For 18 point defects in crystals that contain aluminium, the density of states near the Fermi level, distance to the site's neighbours and change in volume per atom given below were computed with VASP at the r2SCAN level.

```
crystal,crystal structure,defect,DOS within 0.4 eV of the Fermi level (states/eV per atom),mean distance to neighbours (Å),change in volume (%)
La2Al2I,P6_3/mmc,25% S,0.420,3.128,-2.86
Al,I4/mmm,3.12% Ru,0.354,2.746,-1.40
CaAl2,cubic Laves,6.25% Zr,0.439,3.271,-1.26
Ti4AlAsC2,P-6m2,"Si-doped, cell of 32 atoms",0.459,2.972,-1.03
Al5Cu3Ag2,Cm,16.7% Pt,0.202,2.736,-0.85
TiTaAlC,P-3m1,"Mo-doped, cell of 32 atoms",0.339,2.116,-0.67
ZrAl3,I4/mmm,16.7% Zn,0.281,2.902,-0.61
BaAl4,I4/mmm,11.1% K,0.241,3.548,-0.38
YAl2Ge2,P-3m1,"Si-doped, cell of 30 atoms",0.296,2.496,-0.21
TiAl,P4/mmm,"Ta-doped, cell of 32 atoms",0.781,2.835,0.13
AlMo4S8,F-43m,"Br-doped, cell of 26 atoms",0.278,2.487,0.73
Mg16ScAl12,I-43m,"In-doped, cell of 29 atoms",0.373,3.265,0.80
AlB3Sb2P2,Cmm2,"Zn-doped, cell of 32 atoms",0.139,2.454,2.32
Hf2Ti2AlN3,P6_3/mmc,5.56% As,0.279,2.479,2.90
AlCo,CsCl type,"Pb-doped, cell of 32 atoms",0.557,2.538,3.14
AlRu,CsCl type,25% Nb,0.504,2.624,4.94
V2AlC,P6_3/mmc,25% Cl,0.631,2.523,5.04
Al2Cu,I4/mcm,25% Cd,0.293,2.699,8.37
```

Among the crystals considered, Ta-doped TiAl has the highest density of states near the Fermi level (0.781 states/eV per atom), while Zn-doped AlB3Sb2P2 has the lowest (0.139 states/eV per atom). For the crystals listed, the density of states near the Fermi level shows no evident dependence on the distance to the site's neighbours.